Elastic constant C12 and Young's modulus for a set of crystals of space group R3

Calculations with PET-MAD-S 1.6+D3(BJ) in UPET were carried out for 14 crystals of space group R3, and the resulting elastic constant C12 and Young's modulus are collected in the table.

| crystal | C12 (GPa) | Young's modulus (GPa) |
|---|---|---|
| YSbI6 | 7.35 | 15.9 |
| InSbI6 | 7.82 | 21.4 |
| Na2TiMoO6 | 91.23 | 71.9 |
| Ga3In3WO12 | 109.19 | 139.0 |
| Na2ZrMoO6 | 90.02 | 150.3 |
| Li2VBiO6 | 62.52 | 156.6 |
| Ru4Ge3Pb | 110.25 | 173.6 |
| Ru4Ge3Sn | 110.62 | 184.7 |
| Ru4SiGe3 | 111.42 | 186.1 |
| Ru4Ge3C | 141.60 | 213.9 |
| Hf3Si3N8 | 93.25 | 217.1 |
| SiBPN4 | 115.13 | 241.1 |
| Al3Ga3WO12 | 145.57 | 270.0 |
| Si3Ge3N8 | 156.06 | 339.2 |

Of all entries, Si3Ge3N8 has the highest elastic constant C12, at 156.06 GPa, while YSbI6 has the lowest elastic constant C12, at 7.35 GPa. A higher elastic constant C12 mostly goes together with a higher Young's modulus in this table. An exception is found for Ru4Ge3Sn and Hf3Si3N8: Ru4Ge3Sn has the higher elastic constant C12 of the two (110.62 GPa against 93.25 GPa), yet its Young's modulus is lower (184.7 GPa against 217.1 GPa). Likewise, for Na2TiMoO6 and Li2VBiO6 the elastic constant C12 is higher for Na2TiMoO6 (91.23 GPa against 62.52 GPa), while the Young's modulus of Na2TiMoO6 is lower (71.9 GPa against 156.6 GPa). The mean elastic constant C12 is 125.99 GPa for the 5 crystals that contain germanium and 80.23 GPa for all others in the table.